Crystals of space group Pmm2: band gaps

For this table we took 8 crystals of space group Pmm2 and ran LDA (VWN) calculations in FLEUR to get their band gaps. The structures we used had already been relaxed with PBEsol, a different method from the one used here. Unlike the other columns, the mean atomic mass needed no calculation, since the formula fixed it.

| crystal | band gap (eV) | mean atomic mass (u) |
|---|---|---|
| SiGeSnPb | 0.00 | 106.66 |
| GaCu6Si | 0.00 | 59.89 |
| In2CuAg | 0.00 | 100.26 |
| Ga5Cd3 | 0.00 | 85.73 |
| Al2In2Sb3As | 0.20 | 90.48 |
| Si3PbC4 | 0.86 | 42.44 |
| Si3SnC4 | 0.92 | 31.38 |
| Si3GeC4 | 1.39 | 25.62 |

On the whole, band gap and mean atomic mass pulled in opposite directions here. Where the band gap was larger, the mean atomic mass was mostly lower. An exception we marked was Al2In2Sb3As. Its band gap of 0.20 eV was larger than the 0.00 eV of GaCu6Si, but its mean atomic mass of 90.48 u came out higher than the 59.89 u of GaCu6Si. Among the 3 crystals that contain carbon, the average band gap was 1.06 eV, against 0.04 eV among all the others.